Using r2SCAN calculations run in GPAW, the band gaps were determined for 17 crystals of space group P6_3mc. The results are shown below. Structural relaxation had been carried out with PBEsol before the properties were calculated. The column for the mean atomic mass requires no calculation, as its values are determined by the chemical formula alone.

```
crystal  band gap (eV)  mean atomic mass (u)
VInC2            0.674                    47
HgCdSe2          0.165                   118
TaInC2           0.898                    80
Ge3Pb            0.000                   106
SrCaMg4          0.000                    37
SiGe3            0.526                    61
SiPbC2           1.074                    65
HgS              0.000                   116
NbInC2           0.554                    58
VGaC2            0.493                    36
CaGe2            0.000                    62
CdHClO           3.156                    41
Ge3Sn            0.000                    84
MoSiC2           0.000                    37
CdS              1.604                    72
LiAlPI           0.000                    48
TiGeO4           4.866                    31
```

Here the band gap varies without any evident dependence on the mean atomic mass. For VInC2 0.674 eV, NbInC2 0.554 eV, TaInC2 0.898 eV, the steps down the group of the varying element do not shift the band gap in a single direction.